The table lists density of states near the Fermi level, defect formation energy, outward shift of the neighbours and maximum shift of a host atom for 10 tellurium vacancies. All values were calculated at the r2SCAN+D3(BJ) level with VASP.

| crystal | crystal structure | defect | DOS within 0.4 eV of the Fermi level (states/eV per atom) | defect formation energy (eV) | mean outward shift of neighbours (Å) | max. shift of a host atom (Å) |
|---|---|---|---|---|---|---|
| HfSnTe3S | Pm | Te vacancy (site 3 of 3), cell of 23 atoms | 0.23 | 0.93 | 0.2 | 0.33 |
| Sn2TeSeS2 | P3m1 | Te vacancy, cell of 23 atoms | 0.24 | 0.72 | 0.0 | 0.12 |
| HfSiTe | P4/nmm | Te vacancy, cell of 23 atoms | 0.34 | 3.44 | 0.0 | 0.04 |
| NbW3Te8 | Pm | Te vacancy (site 8 of 8), cell of 23 atoms | 0.35 | 2.08 | 0.1 | 0.22 |
| Mo2Te3Se | P2_1/m | Te vacancy (site 3 of 3), cell of 23 atoms | 0.35 | 2.18 | 0.1 | 0.14 |
| PtTeSe | P3m1 | Te vacancy, cell of 26 atoms | 0.36 | 2.34 | 0.0 | 0.12 |
| TaWTeS3 | P3m1 | Te vacancy, cell of 23 atoms | 0.37 | 2.17 | -0.1 | 0.11 |
| HfTe2 | CdI2 type | Te vacancy, cell of 26 atoms | 0.39 | 1.76 | 0.3 | 0.35 |
| NiTeSe | P3m1 | Te vacancy, cell of 26 atoms | 0.52 | 1.33 | 0.1 | 0.11 |
| TiTe2 | CdI2 type | Te vacancy, cell of 26 atoms | 0.58 | 2.43 | 0.3 | 0.32 |

The Te vacancy in HfTe2 has the largest maximum shift of a host atom here (0.35 Å). The Te vacancy in HfSiTe has the smallest (0.04 Å). The outward shift of the neighbours tends to follow the maximum shift of a host atom. Higher values of one mostly come with higher values of the other. The Te vacancy in Sn2TeSeS2 and the Te vacancy in NiTeSe go against this tendency. The Te vacancy in Sn2TeSeS2 has the larger maximum shift of a host atom (0.12 Å against 0.11 Å), but its outward shift of the neighbours is smaller (0.0 Å against 0.1 Å). Among the entries, 4 contain selenium. Their maximum shift of a host atom averages 0.12 Å, while the other crystals average 0.23 Å. These are neutral defects. Atoms removed or added are exchanged with the pure elements.